# The mean nearest-neighbour distance and formation energy of crystals that contain iodine

For 9 crystals that contain iodine, the mean nearest-neighbour distance and formation energy were calculated with PET-OMat-S+D3(BJ) using UPET 0.3.1, and the results are gathered in the following table.

| crystal | structure | mean nearest-neighbour distance (Å) | formation energy (eV/atom) |
|---|---|---|---|
| H2C9S2I2N2 | P-1 | 1.4262 | 0.124 |
| AgAuI2 | P3m1 | 2.8624 | −0.236 |
| AsSI | Pnma | 2.5039 | −0.366 |
| LuCuAsI | P3m1 | 2.4914 | −0.552 |
| BiI3 | P-3 | 3.0863 | −0.769 |
| Rb3HI2 | P4/mmm | 3.2815 | −1.130 |
| Ca2PI | P3m1 | 2.8906 | −1.498 |
| CsRbCa2I6 | P4/mmm | 3.2985 | −1.860 |
| CaI2 | Pnnm | 3.0997 | −1.912 |

Within this set, CsRbCa2I6 has the largest mean nearest-neighbour distance, at 3.2985 Å, whereas H2C9S2I2N2 has the smallest mean nearest-neighbour distance, at 1.4262 Å. The formation energy and the mean nearest-neighbour distance tend to run in opposite directions here: a higher formation energy usually goes together with a smaller mean nearest-neighbour distance. An exception can be seen in AgAuI2 compared with LuCuAsI, since AgAuI2 has a higher formation energy (−0.236 eV/atom as opposed to −0.552 eV/atom) but a larger mean nearest-neighbour distance (2.8624 Å as opposed to 2.4914 Å).